## Table of density, formation energy and mean nearest-neighbour distance for crystals of space group P-62m that contain tellurium

The following table covers 7 crystals of space group P-62m that contain tellurium. The density, formation energy and mean nearest-neighbour distance given there were calculated in VASP with LDA. The mean atomic mass is simply derived from the formula and is not a calculated result.

```
crystal	density (g/cm³)	mean atomic mass (u)	formation energy (eV/atom)	mean nearest-neighbour distance (Å)
CoP6Te2	4.888	55.6	0.325	2.46
CoAs6Te2	6.948	84.9	0.195	2.61
CoSb6Te2	7.625	116.1	0.132	2.87
Zr6TiTe2	7.528	94.5	-0.498	2.82
Zr6MnTe2	7.864	95.3	-0.568	2.77
Zr6FeTe2	7.888	95.4	-0.633	2.76
LiY3Te2S3	3.158	69.4	-1.320	2.51
```

Crystals with a higher mean atomic mass tend, on the whole, to have a larger mean nearest-neighbour distance as well. This does not hold for Zr6FeTe2 and Zr6TiTe2. The mean atomic mass of Zr6FeTe2 is higher, at 95.4 u against 94.5 u, but its mean nearest-neighbour distance is smaller, at 2.76 Å against 2.82 Å.

For CoP6Te2 2.46 Å, CoAs6Te2 2.61 Å, CoSb6Te2 2.87 Å, in which one element is replaced by the next one down its group, the mean nearest-neighbour distance rises each time. In the table, CoSb6Te2 has the largest mean nearest-neighbour distance and CoP6Te2 the smallest mean nearest-neighbour distance, with values of 2.87 Å and 2.46 Å respectively.